The following table contains the density and volume per atom of 11 crystals that contain silicon. These values were obtained by calculation with PBE+D4, run in VASP. The mean atomic mass given in the table was not a result of the calculations but followed from the chemical formula.

```
crystal   structure  density (g/cm³)  mean atomic mass (u)  volume per atom (Å³)
LaIrSi3        I4mm              7.8                    83                 17.68
WSi2         P6_222             10.0                    80                 13.25
TaSi2        P6_222              9.2                    79                 14.33
SrAuSi3        I4mm              6.4                    74                 19.06
Ni3Si    Cu3Au type              8.1                    51                 10.45
Ni2Si          Pnma              7.5                    48                 10.67
CoSi2      fluorite              5.1                    38                 12.45
NiSi2      fluorite              4.9                    38                 12.95
SiO2       P4_32_12              2.5                    20                 13.50
SiO2       P4_12_12              2.5                    20                 13.48
SiO2         I4/mmm              1.9                    20                 17.78
```

Of the crystals in the table, SrAuSi3 had the largest volume per atom, at 19.06 Å³, and Ni3Si the smallest, at 10.45 Å³. Knowing the density of a crystal in this table gave little indication of its volume per atom. Density was calculated from the mean atomic mass and the volume per atom. Their ratio, in u per Å³, was multiplied by 1.6605 to convert it to g/cm³. A mean volume per atom of 11.36 Å³ was found for the 3 crystals that contain nickel, against 15.19 Å³ for the rest.